The table lists mean nearest-neighbour distance and surface energy for 9 films with (100) faces that contain silver. All values were calculated with PET-OMAD-S in UPET.

| crystal | crystal structure | film | mean nearest-neighbour distance (Å) | surface energy (J/m²) |
|---|---|---|---|---|
| CuAgAs2S2(100) | Pmn2_1 | 5.8 Å | 2.253 | 0.32 |
| Ag2PdSn(100) | Pmmn | 4.7 Å | 2.710 | 0.89 |
| Ag8Au(100) | I4/mmm | 17.2 Å | 2.821 | 1.22 |
| AlAg3(100) | I4/mmm | 4.0 Å | 2.724 | 1.19 |
| Cu2AgAuSn2(100) | I4mm | 4.1 Å | 2.565 | 0.88 |
| BaMgAgGe2(100) | I-4m2 | 4.5 Å | 2.697 | 0.78 |
| KAgSb2S4(100) | C2 | 6.8 Å | 2.515 | 0.10 |
| In4CuAg(100) | I422 | 10.2 Å | 2.730 | 0.67 |
| AgAu3Pd2(100) | C2/m | 11.6 Å | 2.798 | 1.15 |

- A larger mean nearest-neighbour distance mostly goes with a higher surface energy in this table.
- An example that breaks the trend is In4CuAg(100), whose mean nearest-neighbour distance of 2.730 Å is larger than the 2.710 Å of Ag2PdSn(100), but whose surface energy of 0.67 J/m² is lower than the 0.89 J/m² of Ag2PdSn(100).
- The mean surface energy is 1.08 J/m² over the 3 crystals that contain gold. Over the others it is 0.66 J/m².